### Calculated Fermi velocity, net spin moment per atom and density of states near the Fermi level of crystals of two elements

So far I have finished 8 crystals of two elements. The table shows their Fermi velocity, net spin moment per atom and density of states near the Fermi level, all calculated with revPBE in SIESTA 5.4.2. All structures were relaxed beforehand with PBE, and I kept them fixed for the calculations reported here.

```
crystal             mean Fermi velocity (×10⁵ m/s)  net moment per atom (μB)  DOS within 0.2 eV of the Fermi level (states/eV per atom)
ZrCu (CsCl type)                              2.89                       0.0                                                        1.4
CoRh (WC type)                                3.67                       1.3                                                        1.1
AlNi3 (Cu3Au type)                            2.16                       0.1                                                        1.0
FeCo (Cmme)                                   2.84                       2.2                                                        1.0
Co3W (Cu3Au type)                             2.05                       0.0                                                        1.0
CoAg (R-3m)                                   3.54                       0.9                                                        1.0
FeNi3 (Cu3Au type)                            3.41                       1.2                                                        0.7
FeCo (CsCl type)                              4.34                       2.3                                                        0.6
```

On the whole, a larger net spin moment per atom is mostly found in the crystals whose Fermi velocity is higher. The trend does not hold for CoAg and FeCo (Cmme). Although the Fermi velocity of CoAg is higher (3.54 ×10⁵ m/s compared with 2.84 ×10⁵ m/s), its net spin moment per atom of 0.9 μB is smaller than the 2.2 μB of FeCo (Cmme). Averaged over the 3 crystals that contain iron, the net spin moment per atom is 1.9 μB. For the rest it is 0.5 μB.